Below are 8 films with (110) faces that contain arsenic with their surface energy and mean nearest-neighbour distance, each calculated with MACE-MPA-0 using MACE 0.3.16.

```
crystal	crystal structure	film	surface energy (J/m²)	mean nearest-neighbour distance (Å)
Ga3Sb2As(110)	Cmc2_1	12.4 Å	0.405	2.5391
ZnSnAs2(110)	I-42d	4.1 Å	0.485	2.5166
InAs(110)	zinc blende	6.5 Å	0.491	2.6453
SnAs(110)	rock salt	6.1 Å	0.509	2.8251
CuSnAs2(110)	I-42d	8.2 Å	0.553	2.4365
GaAs(110)	zinc blende	22.4 Å	0.569	2.4751
ScAsO4(110)	I4_1/amd	4.8 Å	0.698	1.7889
RuOsAs4(110)	P2/m	5.3 Å	0.990	2.4260
```

The surface energy ranges from 0.405 J/m² for Ga3Sb2As(110) to 0.990 J/m² for RuOsAs4(110). Where the mean nearest-neighbour distance is larger, the surface energy is mostly lower. One exception: SnAs(110) has a larger mean nearest-neighbour distance than Ga3Sb2As(110) (2.8251 Å against 2.5391 Å), while its surface energy is higher (0.509 J/m² against 0.405 J/m²). CuSnAs2(110) and RuOsAs4(110) have nearly the same mean nearest-neighbour distance (2.4365 Å and 2.4260 Å) but clearly different surface energy: 0.553 J/m² against 0.990 J/m².